## The volume per atom and net spin moment per atom of crystals that contain vanadium

The table below lists the volume per atom and net spin moment per atom of 10 crystals that contain vanadium, all calculated with PBE in VASP 6.6.1. PBE usually gives volumes slightly larger than measured ones, and so densities that are slightly too low.

```
crystal,volume per atom (Å³),net moment per atom (μB)
KVSb4 (Pnma),30.32,0.0
VSn3S8 (R-3m),23.37,0.1
V3GaPd12 (P-6m2),14.83,0.1
Hf3VFe2Si6 (Immm),14.50,0.1
V3Ga3PtRh2 (P-62m),14.32,0.0
YV8Ni4 (I4/mmm),13.89,0.0
TiVO4 (Cm),11.89,0.2
Nb3VO8 (Cmmm),11.62,0.3
NbVCrN3 (P-6),10.10,0.2
VO2 (fluorite),8.95,0.3
```

Among the crystals in the table, KVSb4 has the largest volume per atom, at 30.32 Å³, and VO2 the smallest, at 8.95 Å³. Crystals with a larger volume per atom tend to have a smaller net spin moment per atom, although the relation is not strict. A case that does not fit is that of VSn3S8 and V3Ga3PtRh2. The volume per atom is 23.37 Å³ for VSn3S8 and 14.32 Å³ for V3Ga3PtRh2, and the net spin moment per atom is 0.1 μB and 0.0 μB, so the crystal with the larger volume per atom here has the larger net spin moment per atom. Likewise, V3GaPd12 has a larger volume per atom than YV8Ni4 (14.83 Å³ and 13.89 Å³, respectively), and yet its net spin moment per atom is larger, with 0.1 μB compared with 0.0 μB. The 3 crystals that contain oxygen have a mean volume per atom of 10.82 Å³, compared with 17.33 Å³ for the others.